We now look at 10 phosphorus-doped crystals that contain carbon. Their density of states near the Fermi level and substitution energy, as given below, come from PBE calculations carried out in VASP 6.6.1.

```
crystal,crystal structure,defect,DOS within 0.4 eV of the Fermi level (states/eV per atom),substitution energy (eV)
Si5C,C2/m,"P-doped, cell of 36 atoms",0.097,-1.19
Si9C,I-4m2,"P-doped, cell of 50 atoms",0.100,-0.02
HfTiC2,R-3m,"P-doped, cell of 28 atoms",0.178,0.46
Si2GeC,R3m,"P-doped, cell of 28 atoms",0.208,-0.88
TiAl3C3,P6_3/mmc,"P-doped, cell of 42 atoms",0.240,-0.09
Zr2CS,P6_3/mmc,"P-doped, cell of 32 atoms",0.260,0.30
Zr4HfC2N3,Cm,"P-doped, cell of 30 atoms",0.267,1.20
NbMoCN,P6_3mc,"P-doped, cell of 32 atoms",0.299,0.65
NbMo3C2N2,P3m1,"P-doped, +1.2% biaxial strain in the (0001) plane, cell of 32 atoms",0.301,1.63
TaNbC2,P-6m2,"P-doped, cell of 32 atoms",0.416,1.44
```

Among these crystals, P-doped TaNbC2 has the highest density of states near the Fermi level, at 0.416 states/eV per atom, and P-doped Si5C the lowest density of states near the Fermi level, at 0.097 states/eV per atom. There is a general tendency for the density of states near the Fermi level to be higher in crystals whose substitution energy is higher. Compare P-doped Si9C with P-doped Si2GeC. Although the substitution energy of P-doped Si9C (-0.02 eV) is higher than that of P-doped Si2GeC (-0.88 eV), the density of states near the Fermi level of P-doped Si9C (0.100 states/eV per atom) is lower than that of P-doped Si2GeC (0.208 states/eV per atom). We see the same kind of departure when comparing P-doped HfTiC2 with P-doped TiAl3C3. Here P-doped HfTiC2 has the higher substitution energy, 0.46 eV as opposed to -0.09 eV, and yet its density of states near the Fermi level (0.178 states/eV per atom) is lower than that of P-doped TiAl3C3 (0.240 states/eV per atom). The 3 crystals that contain niobium have a mean density of states near the Fermi level of 0.339 states/eV per atom, while the others have a mean of 0.193 states/eV per atom. For these energies, the defects are neutral and the pure elements serve as the source and sink of atoms.